Calculated maximum atomic spin moment, surface energy and work function of films with (001) faces

Calculated with PBE in GPAW, the maximum atomic spin moment, surface energy and work function of 10 films with (001) faces are set out below.

```
crystal	crystal structure	film	max. spin moment of an atom (μB)	surface energy (J/m²)	work function (eV)
Fe(001)	bcc	21.2 Å	2.91	2.5	3.9
Mn2SiGe(001)	P2_1	4.6 Å	2.80	1.5	4.4
Sr2FeO4(001)	I4/mmm	6.2 Å	2.79	0.5	2.4
FeCoNi(001)	P2/m	6.1 Å	2.76	2.1	5.0
MnFeGe2(001)	P2_1	4.7 Å	2.67	1.1	4.5
Fe4B3(001)	C2/c	3.7 Å	2.29	3.3	4.5
Fe2SiGe(001)	P2_1	13.8 Å	2.12	1.8	4.5
Sr2VO4(001)	I4/mmm	12.8 Å	0.72	0.6	1.9
CeFeNiSi(001)	Cmcm	4.0 Å	0.56	1.5	3.8
Al2CoNi(001)	Cmcm	4.1 Å	0.00	1.8	4.7
```

There is no evident connection here between work function and maximum atomic spin moment. At 2.91 μB, the maximum atomic spin moment of Fe(001) is the largest in the table. The maximum atomic spin moment of Al2CoNi(001), at 0.00 μB, is the smallest. The 3 crystals that contain nickel have a mean maximum atomic spin moment of 1.11 μB, against 2.33 μB for the rest.